## Table of volume per atom and density across crystals of space group I422

The following table gives calculated volume per atom and density for 9 crystals of space group I422. The calculations used PBE and were carried out in VASP. The mean atomic mass follows from the formula, so it does not depend on the method used.

```
crystal  volume per atom (Å³)  mean atomic mass (u)  density (g/cm³)
Cs4Zn                   83.71                119.40              2.4
GaBiSe4                 25.66                 99.10              6.4
PtSiGe4                 18.03                 85.61              7.9
TiPdSe4                 18.94                 78.36              6.9
ReMoS4                  15.45                 68.40              7.4
PtSeS4                  18.18                 67.05              6.1
Na4Au                   31.47                 57.79              3.0
Sc4GeSe                 20.82                 55.24              4.4
Mg7Se                   22.56                 31.14              2.3
```

The table shows an inverse tendency between volume per atom and density. A larger volume per atom mostly comes with a lower density. GaBiSe4 and Sc4GeSe go against this tendency. The volume per atom of GaBiSe4 (25.66 Å³) is larger than that of Sc4GeSe (20.82 Å³), yet its density (6.4 g/cm³) is higher than the density of Sc4GeSe (4.4 g/cm³). Density equals mean atomic mass divided by volume per atom. For GaBiSe4 the volume per atom is larger than for Sc4GeSe, but the mean atomic mass is 99.10 u against 55.24 u. The heavier atoms are enough to make GaBiSe4 the denser crystal.